Results for nitrogen vacancies: maximum gap near the Fermi level and outward shift of the neighbours

The table lists the maximum gap near the Fermi level and outward shift of the neighbours of 8 nitrogen vacancies, calculated with r2SCAN in VASP.

```
crystal     crystal structure                                      defect  max. gap near the Fermi level (eV)  mean outward shift of neighbours (Å)
YN                  rock salt                 N vacancy, cell of 31 atoms                                 0.5                                 0.077
Cu3N                ReO3 type                 N vacancy, cell of 31 atoms                                 0.5                                -0.114
ZrHfN2O                    Cm   N vacancy (site 4 of 6), cell of 29 atoms                                 1.1                                 0.053
ZrSi5N8                   I-4  N vacancy (next to 3 Si), cell of 27 atoms                                 1.2                                 0.014
Al2InN3                  P3m1   N vacancy (site 2 of 6), cell of 35 atoms                                 1.5                                 0.076
AlIn2N3                    Cm   N vacancy (site 2 of 6), cell of 35 atoms                                 1.7                                 0.044
Al3Ga2InN6                 Cm   N vacancy (site 1 of 6), cell of 23 atoms                                 1.9                                -0.059
BN                   wurtzite                 N vacancy, cell of 47 atoms                                 3.5                                 0.023
```

Within this set of crystals, the outward shift of the neighbours cannot be inferred from the maximum gap near the Fermi level, since no clear connection between the two is present. The largest outward shift of the neighbours in the table is found for the N vacancy in YN (0.077 Å), the smallest for the N vacancy in Cu3N (-0.114 Å).